None of the values in this table are measured. The elastic constant C12 and maximum zone-centre phonon frequency without LO shift of these 16 crystals that contain nitrogen come from SevenNet-l3i5 calculations carried out in SevenNet.

| crystal | structure | C12 (GPa) | max. phonon at Γ, no LO shift (cm⁻¹) |
|---|---|---|---|
| Pt2NCl | P4_2 | 44 | 948 |
| AlGa4InN6 | P3m1 | 119 | 755 |
| ScAl5N6 | R3 | 142 | 751 |
| VWCN | P3m1 | 252 | 748 |
| NbMoN2 | P-6 | 333 | 657 |
| TaW2N3 | P-3m1 | 247 | 632 |
| Hf3C2N | I4/mmm | 182 | 620 |
| CaTaNO2 | P4/mmm | 94 | 620 |
| Al2PN | P3m1 | 88 | 616 |
| ZrTi2Nb3N6 | P3m1 | 192 | 587 |
| NbCrWN3 | R32 | 223 | 565 |
| Na3Ga2In3N6 | P-6 | 47 | 563 |
| YSc2AlN4 | I4/mmm | 93 | 557 |
| Al2Ga4As3N3 | P3m1 | 50 | 556 |
| Mn6NiIrN2 | Fm-3m | 155 | 546 |
| HfWN2 | P-3m1 | 258 | 478 |

Knowing the maximum zone-centre phonon frequency without LO shift of a crystal here tells you little about its elastic constant C12. The maximum zone-centre phonon frequency without LO shift runs from 478 cm⁻¹ for HfWN2 up to 948 cm⁻¹ for Pt2NCl. NbCrWN3 and Al2Ga4As3N3 have nearly the same maximum zone-centre phonon frequency without LO shift, 565 cm⁻¹ and 556 cm⁻¹, but clearly different elastic constants C12: 223 GPa and 50 GPa.

Not every crystal in this list is necessarily one that can be made. Calculations like these do not decide that, and some of the crystals exist only on paper.